PBE calculations in SIESTA 5.4.2 supply the electron affinity, ionisation energy and minimum direct gap for the 10 films that contain selenium of this table. The geometries used here had been relaxed with PBEsol.

```
crystal	crystal structure	film	electron affinity (eV)	ionisation energy (eV)	minimum direct gap (eV)
Cd5TeSe2S2(100)	I-4m2	8.6 Å	4.06	5.4	1.302
HgPb3Te3Se(010)	Amm2	6.1 Å	3.79	4.4	0.834
Zn4CdSe5(100)	I-4m2	6.1 Å	3.59	5.6	1.977
Zn5TeSe3S(010)	Imm2	8.0 Å	3.29	5.2	1.869
Pb5SeS4(11-20)	R-3m	8.4 Å	3.25	4.5	1.312
ScTlSe2(11-20)	R-3m	7.8 Å	3.24	4.6	1.554
Zn2SeS(100)	Pmn2_1	5.8 Å	3.14	6.1	2.971
Cd5Te4Se(010)	R3m	4.5 Å	3.04	5.3	2.276
Bi2SeO2(101)	I4/mmm	7.4 Å	2.93	4.7	1.841
Pb2TeSe(010)	Pmc2_1	7.5 Å	2.65	3.7	1.429
```

Of the crystals listed, Zn2SeS(100) has the largest minimum direct gap, at 2.971 eV, and HgPb3Te3Se(010) the smallest, at 0.834 eV. A higher ionisation energy mostly goes with a larger minimum direct gap.

Compared with ScTlSe2(11-20), Cd5TeSe2S2(100) has the higher ionisation energy (5.4 eV against 4.6 eV) and still the smaller minimum direct gap (1.302 eV against 1.554 eV). Averaged over the 3 crystals that contain lead, the minimum direct gap is 1.192 eV, against 1.970 eV for the rest.